## Table of Poisson's ratio and Debye temperature for crystals of space group C222_1

Below are the Poisson's ratio and Debye temperature of 15 crystals of space group C222_1. All values come from MACE-MPA-0 calculations run in MACE.

| crystal | Poisson's ratio | elastic Debye temperature (K) |
|---|---|---|
| AlGaBN3 | 0.24 | 842.5 |
| Si3GeSnC5 | 0.24 | 705.5 |
| NaLiAl2O4 | 0.26 | 615.6 |
| Li2AlGaO4 | 0.27 | 572.9 |
| LuSc2TaO7 | 0.26 | 515.8 |
| Na2MgSiO4 | 0.29 | 502.3 |
| SiO2 | 0.06 | 489.1 |
| AlPO4 | −0.09 | 483.2 |
| Na2ZnSiO4 | 0.33 | 402.0 |
| AlGaBAs3 | 0.29 | 347.2 |
| Na2CdSiO4 | 0.34 | 346.6 |
| NaLiAl2S4 | 0.35 | 293.6 |
| GeSn3C2 | 0.33 | 292.6 |
| AlGaBSb3 | 0.31 | 250.4 |
| NaLiAl2Se4 | 0.37 | 181.8 |

The Poisson's ratio is highest for NaLiAl2Se4 (0.37) and lowest for AlPO4 (-0.09). Crystals with a higher Debye temperature mostly have a lower Poisson's ratio. The tendency does not hold for NaLiAl2O4 and AlPO4. Although the Debye temperature of NaLiAl2O4, 615.6 K, is higher than that of AlPO4, 483.2 K, its Poisson's ratio of 0.26 is higher than the -0.09 of AlPO4. The 6 crystals that contain sodium have a mean Poisson's ratio of 0.32, the others one of 0.21. Calculations of this kind do not show whether all of these crystals can be made. Some exist only on paper.